Comparing point defects in crystals that contain zinc by distance to the site's neighbours and change in volume per atom

The table below lists the distance to the site's neighbours and change in volume per atom of 10 point defects in crystals that contain zinc, all calculated with r2SCAN+D3(BJ) in the unnamed code.

| crystal | crystal structure | defect | mean distance to neighbours (Å) | change in volume (%) |
|---|---|---|---|---|
| Zn2PN3 | Cmc2_1 | Se-doped, cell of 36 atoms | 2.3108 | 4.67 |
| Cu2ZnSnSe4 | I-4 | In-doped, cell of 32 atoms | 2.6100 | 4.06 |
| BaZn2O3 | Immm | 10% In | 2.1499 | 3.06 |
| ZrZnN2 | P3m1 | Si-doped, cell of 36 atoms | 2.5036 | 2.82 |
| ZnHg3Se2S2 | Pmm2 | Br-doped, cell of 32 atoms | 2.8982 | 1.85 |
| ZnO | wurtzite | Au-doped, cell of 36 atoms | 2.2348 | 1.52 |
| ZnSnP2 | P-4m2 | Si-doped, cell of 32 atoms | 2.4535 | 0.31 |
| Zn2In2S5 | R3m | P-doped, cell of 36 atoms | 2.2433 | 0.28 |
| ZnS | wurtzite | C-doped, cell of 48 atoms | 2.0950 | -1.43 |
| ZnCd5Te5S | P3m1 | Cu-doped, cell of 36 atoms | 2.4903 | -2.04 |

Sorting the crystals by distance to the site's neighbours does not bring any clear order to their changes in volume per atom. Split the table in two. The 4 crystals that contain sulfur average -0.33 % in change in volume per atom, the others 2.74 %. No crystal in the table exceeds the change in volume per atom of Se-doped Zn2PN3, at 4.67 %, and none falls below that of Cu-doped ZnCd5Te5S, at -2.04 %. Si-doped ZrZnN2 and Cu-doped ZnCd5Te5S have nearly the same distance to the site's neighbours, 2.5036 Å and 2.4903 Å, but clearly different changes in volume per atom: 2.82 % against -2.04 %.